Crystals of space group P-4m2 that contain cadmium: band gap and lattice parameter a

The table lists the band gap and lattice parameter a of 13 crystals of space group P-4m2 that contain cadmium, which we calculate with r2SCAN in VASP.

```
crystal      band gap (eV)  a (Å)
Li3MgCd4             0.000  4.689
CdSnAs2              0.000  4.278
Ca3Hf3Cd2C2          0.000  4.673
LaCeCd3Pb3           0.000  4.765
Mg3CdCu8             0.000  4.936
CdHgS2               0.607  4.187
CdSnS2               0.851  4.294
Cd4TeS3              0.967  4.302
ZnCdSe2              1.294  4.146
ZnCdTe2              1.339  4.468
CdPbS2               1.431  4.347
Mg3CdO4              2.245  3.301
MgCdS2               2.630  4.086
```

A larger band gap largely goes together with a smaller lattice parameter a, though not for every pair of crystals. Compared with CdSnAs2, ZnCdTe2 has a larger band gap (1.339 eV against 0.000 eV) but a larger lattice parameter a (4.468 Å against 4.278 Å), contrary to the trend.